**Density and volume per atom across elemental crystals**

The table lists density and volume per atom for 12 elemental crystals. We compute every value with PET-MAD-S 1.6, running UPET.

| crystal | structure | density (g/cm³) | volume per atom (Å³) |
|---|---|---|---|
| Bi | R-3m | 9.4 | 36.79 |
| Cu | fcc | 9.2 | 11.46 |
| Cu | bcc | 9.2 | 11.47 |
| Cd | bcc | 8.5 | 21.84 |
| In | P6/mmm | 7.2 | 26.32 |
| Sn | P6/mmm | 7.2 | 27.44 |
| C | P6_3/mmc | 3.5 | 5.64 |
| Sc | bcc | 3.0 | 25.17 |
| Al | fcc | 2.8 | 15.93 |
| Si | C2/m | 2.2 | 21.03 |
| Al | R-3m | 1.9 | 23.57 |
| Li | R-3m | 0.5 | 21.08 |

Of all these crystals, Li shows the lowest density at 0.5 g/cm³, while Bi reaches 9.4 g/cm³, the highest density here. Sorting by volume per atom doesn't sort the crystals by density in any clear way. Here is the rule we use: density equals mean atomic mass over volume per atom. Taking u for the mass and Å³ for the volume, we multiply by 1.6605 for g/cm³.